Calculated substitution energy, change in volume per atom and distance to the site's neighbours of point defects in crystals that contain bromine

Calculations with MACE-MPA-0+D3(BJ) in MACE 0.3.16 have now been completed for 8 point defects in crystals that contain bromine, and the table presents the resulting substitution energy, change in volume per atom and distance to the site's neighbours.

```
crystal,crystal structure,defect,substitution energy (eV),change in volume (%),mean distance to neighbours (Å)
Te6Br2O11,Cmcm,"Bi-doped, cell of 38 atoms",-0.5,0.8,2.22
SbSBr,Pnma,"Cl-doped, cell of 24 atoms",-0.2,-0.6,2.79
NaLiNb2Br12,Pc,"S-doped, cell of 32 atoms",1.3,-0.4,2.18
CdHgI2Br2,P-4m2,"Se-doped, cell of 24 atoms",1.5,0.3,2.57
Rb2IBr,P4/mmm,"S-doped, cell of 32 atoms",2.0,0.4,3.25
MgBr2,CdI2 type,"Se-doped, −0.5% biaxial strain in the (0001) plane, cell of 27 atoms",2.0,2.2,2.56
Sr2BrN,R-3m,"C-doped, cell of 28 atoms",3.3,1.2,2.67
KBr,CsCl type,"Te-doped, cell of 32 atoms",3.5,2.8,3.45
```

The largest change in volume per atom in the table belongs to Te-doped KBr (2.8 %), the smallest to Cl-doped SbSBr (-0.6 %). The table shows a tendency for substitution energy and change in volume per atom to increase together, though not without exceptions. The comparison of S-doped NaLiNb2Br12 with Bi-doped Te6Br2O11 runs against this tendency. Although the substitution energy of S-doped NaLiNb2Br12 is higher, at 1.3 eV compared with -0.5 eV, its change in volume per atom of -0.4 % is smaller than the 0.8 % of Bi-doped Te6Br2O11.

The defects treated here are neutral. The energies correspond to atoms exchanged with the pure elements.